Calculated defect formation energy and maximum shift of a host atom of copper interstitials

The table lists the defect formation energy and maximum shift of a host atom of 15 copper interstitials, which we calculate with PBE in VASP 6.6.1.

| crystal | crystal structure | defect | defect formation energy (eV) | max. shift of a host atom (Å) |
|---|---|---|---|---|
| MgSe | rock salt | Cu interstitial, cell of 55 atoms | 1.8 | 0.256 |
| Ge7C | P-43m | Cu interstitial, cell of 33 atoms | 0.9 | 0.208 |
| MgTe | wurtzite | Cu interstitial, −0.75% biaxial strain in the (0001) plane, cell of 37 atoms | 2.2 | 0.065 |
| MgZn2HgS4 | P3m1 | Cu interstitial, cell of 33 atoms | 1.6 | 0.144 |
| Al3AsP2 | P3m1 | Cu interstitial, cell of 25 atoms | 1.7 | 0.051 |
| HfWO4 | P4/mmm | Cu interstitial, cell of 25 atoms | 4.8 | 0.162 |
| MgZnO2 | P3m1 | Cu interstitial, cell of 33 atoms | 3.6 | 0.980 |
| Cd2GeSnO6 | R3 | Cu interstitial, cell of 41 atoms | 2.2 | 0.256 |
| BP | wurtzite | Cu interstitial, cell of 37 atoms | 4.8 | 0.076 |
| AlGaPN | P3m1 | Cu interstitial, cell of 37 atoms | 1.8 | 1.333 |
| Si4SnC5 | P3m1 | Cu interstitial, cell of 31 atoms | 4.8 | 0.143 |
| La2O3 | P-3m1 | Cu interstitial, +2% biaxial strain in the (0001) plane, cell of 31 atoms | 3.9 | 0.314 |
| Si8GeSn | R3m | Cu interstitial, cell of 31 atoms | 1.4 | 0.051 |
| Mg4Te3Se | Cm | Cu interstitial, cell of 33 atoms | 2.0 | 0.439 |
| Sr2H3I | P-3m1 | Cu interstitial, cell of 25 atoms | 2.6 | 0.845 |

In this table the maximum shift of a host atom and the defect formation energy show no clear relation. The maximum shift of a host atom barely separates the Cu interstitial in MgZn2HgS4 (0.144 Å) from the Cu interstitial in Si4SnC5 (0.143 Å), while the defect formation energy does: 1.6 eV against 4.8 eV. All defects carry no charge. Their energies assume that atoms are exchanged with the pure elements.